Crystals that contain bromine compared by volume per atom and shear modulus

Below are volume per atom and shear modulus for 8 crystals that contain bromine. All values come from r2SCAN+D3(BJ) calculations run in GPAW 26.7.0.

| crystal | volume per atom (Å³) | shear modulus (GPa) |
|---|---|---|
| Li3BrCl2 (I4/mmm) | 17.6 | 24 |
| Ca2H2BrCl (P4mm) | 17.7 | 26 |
| Li6IBrCl4 (Cmmm) | 18.9 | 21 |
| AuBr (P4_2/ncm) | 27.7 | 8 |
| HgBr (I4/mmm) | 30.4 | 7 |
| PBr3 (P6_3) | 33.4 | 4 |
| SnBr4 (P-43m) | 36.3 | 4 |
| CsPbBr3 (cubic perovskite) | 41.0 | 10 |

A higher shear modulus tends to come with a smaller volume per atom. The trend does not always hold. CsPbBr3 has a higher shear modulus than HgBr (10 GPa against 7 GPa), yet its volume per atom is larger: 41.0 Å³ compared with 30.4 Å³.